Table of gap between filled and empty levels and maximum atomic spin moment for point defects in crystals that contain calcium

This entry gives the calculated gap between filled and empty levels and maximum atomic spin moment for 6 point defects in crystals that contain calcium, obtained with LAK in VASP 6.6.1. A separate method, PBE, supplies the relaxed crystal structures used here.

```
crystal,crystal structure,defect,gap between filled and empty levels (eV),max. spin moment of an atom (μB)
Ca2WMoO8,C2,6.25% N,1.47,0.6
CaGa4O7,C2/c,"Ga vacancy (site 1 of 2), cell of 23 atoms",0.75,0.7
CaMgF4,Cmmm,"Sb-doped, cell of 24 atoms",1.83,0.4
CaSe,rock salt,"P-doped, cell of 32 atoms",0.00,0.3
Ca4ZnO5,I4/m,8.33% Ga,0.73,0.3
Ca2SiCO6,R32,25% Na,0.00,0.2
```

Crystals with a larger gap between filled and empty levels tend to have a larger maximum atomic spin moment as well, though not in every case. Sb-doped CaMgF4 runs against this trend. Its gap between filled and empty levels is larger than that of the Ga vacancy in CaGa4O7 (1.83 eV against 0.75 eV), yet its maximum atomic spin moment is smaller (0.4 μB against 0.7 μB).